Calculated volume per atom and density of 8 crystals of space group R3m. Method PBE, program CP2K. Mean atomic mass follows from the formula, not from the calculations.

```json
[
  {"crystal": "GaIn3AsP3", "volume per atom (Å³)": 25.994, "density (g/cm³)": 4.6, "mean atomic mass (u)": 72.8},
  {"crystal": "In5As2P3", "volume per atom (Å³)": 27.937, "density (g/cm³)": 4.9, "mean atomic mass (u)": 81.7},
  {"crystal": "Co2PdRuSi8", "volume per atom (Å³)": 14.253, "density (g/cm³)": 5.3, "mean atomic mass (u)": 45.8},
  {"crystal": "ZrTiC", "volume per atom (Å³)": 15.299, "density (g/cm³)": 5.5, "mean atomic mass (u)": 50.4},
  {"crystal": "MgCd4O5", "volume per atom (Å³)": 16.267, "density (g/cm³)": 5.7, "mean atomic mass (u)": 55.4},
  {"crystal": "HfGe2Sn", "volume per atom (Å³)": 29.616, "density (g/cm³)": 6.2, "mean atomic mass (u)": 110.6},
  {"crystal": "Si5GeC4", "volume per atom (Å³)": 12.236, "density (g/cm³)": 3.5, "mean atomic mass (u)": 26.1},
  {"crystal": "Co2NiPtSi8", "volume per atom (Å³)": 13.819, "density (g/cm³)": 6.0, "mean atomic mass (u)": 49.7}
]
```

Volume per atom ranges from 12.236 Å³ for Si5GeC4 to 29.616 Å³ for HfGe2Sn. On the whole, the higher the mean atomic mass, the larger the volume per atom. Against the trend, Co2NiPtSi8 has a higher mean atomic mass than Co2PdRuSi8, 49.7 u against 45.8 u, while its volume per atom of 13.819 Å³ is smaller than the 14.253 Å³ of Co2PdRuSi8. Mean volume per atom: 13.436 Å³ for the 3 crystals that contain silicon, 23.023 Å³ for the rest.